Band gap and formation energy in crystals that contain indium

Calculations with r2SCAN in GPAW gave the band gap and formation energy of 10 crystals that contain indium. The table shows the results. The formula alone gives the mean atomic mass. No calculation is needed for it.

| crystal | band gap (eV) | mean atomic mass (u) | formation energy (eV/atom) |
|---|---|---|---|
| LaIn (CsCl type) | 0.000 | 126.86 | -0.653 |
| In2TeSe (P4/mmm) | 0.000 | 109.05 | -0.157 |
| In3Tl5Te4 (P3m1) | 0.000 | 156.40 | -0.309 |
| InCuAu2 (Pmmm) | 0.000 | 143.08 | -0.110 |
| InCuNF (P3m1) | 0.156 | 52.84 | -0.594 |
| In5CuSe4S4 (Cmm2) | 0.442 | 77.27 | -0.686 |
| Al2In3Sb5 (Imm2) | 0.698 | 100.72 | -0.257 |
| InFeO3 (R3c) | 1.142 | 43.73 | -1.664 |
| Sc4InN5 (I4/m) | 1.335 | 36.47 | -1.715 |
| InF3 (Fm-3m) | 1.396 | 42.95 | -2.275 |

In most cases, a larger band gap comes with a lower mean atomic mass. Al2In3Sb5 and InCuNF break the pattern. The band gap is 0.698 eV for Al2In3Sb5 and 0.156 eV for InCuNF. The mean atomic mass is 100.72 u for Al2In3Sb5 and 52.84 u for InCuNF, so that of Al2In3Sb5 is higher.